# Table of density of states near the Fermi level and Fermi velocity for crystals of space group Pmm2

The table below gives the density of states near the Fermi level and Fermi velocity of 8 crystals of space group Pmm2, which I calculated with PBE in VASP 6.6.1. The geometries come from a prior relaxation with PBEsol. The mean atomic mass needs no calculation. I derived it from the formula of each crystal. These results say nothing about whether each crystal can actually be made. Some of them exist only on paper.

```json
[
  {"crystal": "In2CuAg", "DOS within 0.2 eV of the Fermi level (states/eV per atom)": 0.3, "mean Fermi velocity (×10⁵ m/s)": 9.7, "mean atomic mass (u)": 100.26},
  {"crystal": "TiTaGe2", "DOS within 0.2 eV of the Fermi level (states/eV per atom)": 0.4, "mean Fermi velocity (×10⁵ m/s)": 5.7, "mean atomic mass (u)": 93.52},
  {"crystal": "CoNiSiGe", "DOS within 0.2 eV of the Fermi level (states/eV per atom)": 0.5, "mean Fermi velocity (×10⁵ m/s)": 3.2, "mean atomic mass (u)": 54.59},
  {"crystal": "TaSiSnC", "DOS within 0.2 eV of the Fermi level (states/eV per atom)": 0.5, "mean Fermi velocity (×10⁵ m/s)": 3.8, "mean atomic mass (u)": 84.94},
  {"crystal": "TiTaSi2", "DOS within 0.2 eV of the Fermi level (states/eV per atom)": 0.6, "mean Fermi velocity (×10⁵ m/s)": 5.0, "mean atomic mass (u)": 71.25},
  {"crystal": "CrMoN2", "DOS within 0.2 eV of the Fermi level (states/eV per atom)": 0.6, "mean Fermi velocity (×10⁵ m/s)": 3.5, "mean atomic mass (u)": 43.99},
  {"crystal": "CaHfAsBr", "DOS within 0.2 eV of the Fermi level (states/eV per atom)": 0.6, "mean Fermi velocity (×10⁵ m/s)": 5.5, "mean atomic mass (u)": 93.35},
  {"crystal": "TiTaC2", "DOS within 0.2 eV of the Fermi level (states/eV per atom)": 0.8, "mean Fermi velocity (×10⁵ m/s)": 2.8, "mean atomic mass (u)": 63.21}
]
```

The Fermi velocity ranges from 2.8 ×10⁵ m/s for TiTaC2 to 9.7 ×10⁵ m/s for In2CuAg. I see a general tendency for mean atomic mass and Fermi velocity to increase together.

The tendency does not hold for TiTaC2 and CrMoN2. Although TiTaC2 has the higher mean atomic mass, 63.21 u compared with 43.99 u, its Fermi velocity of 2.8 ×10⁵ m/s is lower than the 3.5 ×10⁵ m/s of CrMoN2. Replacing one element by the next in its group raises the Fermi velocity at every step (TiTaC2 2.8 ×10⁵ m/s, TiTaSi2 5.0 ×10⁵ m/s, TiTaGe2 5.7 ×10⁵ m/s).